### Worked example: gap between filled and empty levels and distance to the site's neighbours of point defects in crystals that contain chromium

The table below lists the gap between filled and empty levels and distance to the site's neighbours of 8 point defects in crystals that contain chromium, all calculated with r2SCAN+rVV10 in the unnamed plane-wave code.

| crystal | crystal structure | defect | gap between filled and empty levels (eV) | mean distance to neighbours (Å) |
|---|---|---|---|---|
| CrF2 | P2_1/c | Mn-doped, −1.2% biaxial strain in the (100) plane, cell of 36 atoms | 1.315 | 2.0485 |
| CrMo3Se4S4 | P3m1 | Sb-doped, cell of 36 atoms | 0.000 | 2.5774 |
| CrIn2TeO8 | Cmmm | N-doped, cell of 24 atoms | 0.566 | 1.6258 |
| CrCl3 | R-3 | Mn-doped, cell of 32 atoms | 0.000 | 2.3786 |
| CrO3 | Ama2 | Cl-doped, cell of 32 atoms | 0.074 | 2.2304 |
| MgCrF6 | R-3 | In-doped, cell of 32 atoms | 0.000 | 2.0595 |
| CrCuS2 | R3m | Sn-doped, cell of 28 atoms | 0.000 | 2.6655 |
| MgMnCr4Se8 | F-43m | Cd-doped, cell of 28 atoms | 0.000 | 2.7412 |

- The distance to the site's neighbours ranges from 1.6258 Å for N-doped CrIn2TeO8 up to 2.7412 Å for Cd-doped MgMnCr4Se8.
- Broadly speaking, the crystals with a larger distance to the site's neighbours are those with a smaller gap between filled and empty levels, though the link is a tendency rather than a rule.
- A case that runs against it is Mn-doped CrF2, whose distance to the site's neighbours of 2.0485 Å exceeds the 1.6258 Å of N-doped CrIn2TeO8, while its gap between filled and empty levels of 1.315 eV is larger than the value for N-doped CrIn2TeO8, 0.566 eV.
- The crystals Mn-doped CrF2 and In-doped MgCrF6 have nearly the same distance to the site's neighbours, 2.0485 Å and 2.0595 Å, yet their gap between filled and empty levels differs clearly: 1.315 eV against 0.000 eV.